The following table gathers calculated values of the density of states near the Fermi level and work function for 9 films with (001) faces. All of them come from BLYP calculations carried out in SIESTA. All structures were first relaxed with r2SCAN and then used as they were.

| crystal | crystal structure | film | DOS within 0.2 eV of the Fermi level (states/eV per atom) | work function (eV) |
|---|---|---|---|---|
| Ti2N(001) | rutile | 6.0 Å | 1.0 | 2.24 |
| Sr2AlO4(001) | I4/mmm | 12.4 Å | 1.1 | 3.46 |
| Nb4O5(001) | P4_2/nmc | 7.2 Å | 0.3 | 3.51 |
| V3Cu2(001) | I4/mmm | 20.6 Å | 0.9 | 3.89 |
| ScC(001) | rock salt | 4.6 Å | 1.2 | 3.98 |
| Rh2WO6(001) | P4_2/mnm | 9.0 Å | 0.5 | 4.08 |
| NiSi(001) | P2_13 | 11.2 Å | 0.3 | 4.19 |
| RhRu2(001) | C2/m | 18.4 Å | 1.1 | 4.40 |
| Ni3Se4(001) | C2/m | 15.8 Å | 0.7 | 4.83 |

Knowing the work function of a crystal here tells us little about its density of states near the Fermi level, since the two do not appear to be related in any clear way. It is instructive to look at Sr2AlO4(001) and Nb4O5(001). Their work function hardly differs (3.46 eV, 3.51 eV), but the density of states near the Fermi level of Sr2AlO4(001) is 1.1 states/eV per atom and that of Nb4O5(001) is 0.3 states/eV per atom. Of the crystals in the table, Ni3Se4(001) has the largest work function, at 4.83 eV, and Ti2N(001) the smallest, at 2.24 eV.